# Formation energy, shear modulus, longitudinal speed of sound and lattice parameter a across crystals of space group P31m that contain tellurium

We run PET-OMAD-S calculations in UPET on 10 crystals of space group P31m that contain tellurium and collect their formation energy, shear modulus, longitudinal speed of sound and lattice parameter a in the table below.

| crystal | formation energy (eV/atom) | shear modulus (GPa) | longitudinal speed of sound (km/s) | a (Å) |
|---|---|---|---|---|
| CdHg5Te6 | -0.1730 | 11 | 2.6 | 7.9592 |
| Cd5HgTe6 | -0.3361 | 13 | 3.0 | 7.9430 |
| ZnHg5Te6 | -0.1752 | 13 | 2.8 | 7.8699 |
| Mg5ZnTe6 | -0.7503 | 12 | 3.6 | 7.8124 |
| Cd3Hg3Te2SeS3 | -0.3050 | 13 | 3.2 | 7.4801 |
| Cd3Hg3TeSe2S3 | -0.3423 | 14 | 3.3 | 7.4009 |
| Zn6Te5S | -0.4528 | 24 | 3.9 | 7.2674 |
| Be5CdTe6 | -0.3308 | 30 | 4.2 | 7.0216 |
| Li2Al3AgTe6 | -0.4604 | 12 | 3.3 | 6.9714 |
| Zn6TeS5 | -0.7306 | 31 | 4.9 | 6.6902 |

- Of all these crystals, Zn6TeS5 shows the smallest lattice parameter a at 6.6902 Å, while CdHg5Te6 reaches 7.9592 Å, the largest lattice parameter a here.
- The table shows a clear tendency. Crystals whose longitudinal speed of sound is higher mostly have a lattice parameter a that is smaller.
- Zn6Te5S breaks this: its longitudinal speed of sound is 3.9 km/s against 3.3 km/s for Li2Al3AgTe6, so it has the higher longitudinal speed of sound, yet its lattice parameter a of 7.2674 Å is larger than the 6.9714 Å of Li2Al3AgTe6.
- The 5 crystals that contain mercury have a mean lattice parameter a of 7.7306 Å, and the others have one of 7.1526 Å.